Computed maximum zone-centre phonon frequency without LO shift, effective electron mass and minimum optical phonon frequency for crystals that contain cadmium

The table gives the maximum zone-centre phonon frequency without LO shift, effective electron mass and minimum optical phonon frequency of 9 crystals that contain cadmium, all of which I computed at the PBEsol level using Quantum ESPRESSO 7.5.

```
crystal    structure  max. phonon at Γ, no LO shift (cm⁻¹)  electron mass (mₑ)  min. optical phonon at Γ (cm⁻¹)
TiCdN2         I-42d                                783.14               0.664                           102.97
Cd3HgSeS3       P3m1                                286.26               0.048                            25.33
CdSnO3           R32                                616.63               0.149                            80.88
ZrCdO3           R-3                                629.80               0.512                           109.10
MgCdSe2         P3m1                                268.83               0.121                            42.00
CaCd2P2        P-3m1                                252.97               0.107                            76.38
Cd4SeS3         P3m1                                291.49               0.092                            29.32
Mg3CdF8         Cmmm                                502.52               0.560                            66.07
BaCdFeH6       F-43m                               1703.09               1.119                            32.53
```

The effective electron mass ranges from 0.048 mₑ for Cd3HgSeS3 to 1.119 mₑ for BaCdFeH6. A larger effective electron mass mostly goes along with a higher maximum zone-centre phonon frequency without LO shift in this set. An exception: MgCdSe2 has a larger effective electron mass than Cd4SeS3 (0.121 mₑ against 0.092 mₑ), yet its maximum zone-centre phonon frequency without LO shift of 268.83 cm⁻¹ is lower than the 291.49 cm⁻¹ of Cd4SeS3. The 3 crystals that contain selenium have a mean effective electron mass of 0.087 mₑ, against 0.518 mₑ for the rest.